Crystals of space group Pm-3: formation energy, lattice parameter a and density

We calculated formation energy, lattice parameter a and density for 9 crystals of space group Pm-3 with PBE, running SIESTA 5.4.2. The values follow. The mean atomic mass column follows directly from each formula.

```
crystal  formation energy (eV/atom)  mean atomic mass (u)  a (Å)  density (g/cm³)
Ta6AuSb                        0.01                175.55  5.276             15.9
AlW6Si                        -0.06                144.76  4.982             15.6
Ta6SnSb                       -0.02                165.77  5.323             14.6
Ta6AlSi                       -0.18                142.60  5.166             13.7
Nb6BiSb                       -0.10                111.02  5.357              9.6
AlMo6Si                       -0.27                 78.85  4.945              8.7
Nb6GaGe                       -0.22                 87.47  5.187              8.3
Mn6AlSi                       -0.15                 48.09  4.495              7.0
Cr6AlSi                       -0.17                 45.88  4.558              6.4
```

Where the mean atomic mass is higher, the formation energy is mostly higher too. The tendency fails for Ta6AlSi and Mn6AlSi: mean atomic mass 142.60 u against 48.09 u, formation energy -0.18 eV/atom against -0.15 eV/atom. The crystal with the higher mean atomic mass, Ta6AlSi, has the lower formation energy. The tendency likewise fails for AlMo6Si against Cr6AlSi: a higher mean atomic mass (78.85 u against 45.88 u) goes with a lower formation energy (-0.27 eV/atom against -0.17 eV/atom). With mean atomic mass 144.76 u for AlW6Si and 142.60 u for Ta6AlSi, the two are close, yet their formation energies differ clearly: -0.06 eV/atom against -0.18 eV/atom. Split by whether they contain antimony, the crystals give mean formation energies of -0.04 eV/atom for the 3 that do and -0.17 eV/atom for the others. The formation energy is highest for Ta6AuSb and lowest for AlMo6Si.